For 16 films with (100) faces that contain chlorine, we calculated the surface energy, band gap and ionisation energy. The calculations used PBE and were carried out in GPAW.

```
crystal	crystal structure	film	surface energy (J/m²)	band gap (eV)	ionisation energy (eV)
BaClF(100)	P4/nmm	4.4 Å	0.276	5.57	7.40
BaBrCl(100)	P4/nmm	4.9 Å	0.086	5.18	7.38
YClO(100)	P4/nmm	3.9 Å	0.288	4.94	7.22
Cs2SnCl6(100)	Fm-3m	3.8 Å	0.099	2.99	6.95
Na3Ag2Cl5(100)	C2/m	11.5 Å	0.376	2.35	6.78
Na5I2Cl3(100)	C2/m	12.3 Å	0.221	3.71	6.67
SrClF(100)	P4/nmm	10.4 Å	0.436	5.15	6.59
InAuAsCl(100)	Pmn2_1	6.1 Å	-0.097	0.69	6.42
K5Br2Cl3(100)	C2/m	19.9 Å	0.291	3.76	6.29
Cs2CdCl4(100)	I4/mmm	13.4 Å	0.145	2.94	5.99
LiAg3Cl4(100)	C2/m	6.4 Å	0.220	2.03	5.88
Li3AgBrCl3(100)	I4mm	10.3 Å	0.114	2.67	5.88
Ag3BrCl2(100)	Immm	8.0 Å	0.238	1.16	5.78
BaHCl(100)	P4/nmm	11.1 Å	0.414	3.46	4.75
Na4MgTe2Cl2(100)	I4/mmm	5.9 Å	0.086	2.04	4.74
TiBrCl(100)	P4/nmm	6.9 Å	0.182	0.60	4.07
```

The ionisation energy is highest for BaClF(100) (7.40 eV) and lowest for TiBrCl(100) (4.07 eV). The ionisation energy and the band gap mostly move together. A higher ionisation energy usually comes with a larger band gap. InAuAsCl(100) and BaHCl(100) go against this tendency. InAuAsCl(100) has the higher ionisation energy, 6.42 eV against 4.75 eV. Yet its band gap is smaller, 0.69 eV against 3.46 eV. One more pair runs against the pattern, Na3Ag2Cl5(100) and K5Br2Cl3(100). Of the two, Na3Ag2Cl5(100) has the higher ionisation energy, 6.78 eV against 6.29 eV. Its band gap is still smaller, at 2.35 eV compared with 3.76 eV for K5Br2Cl3(100).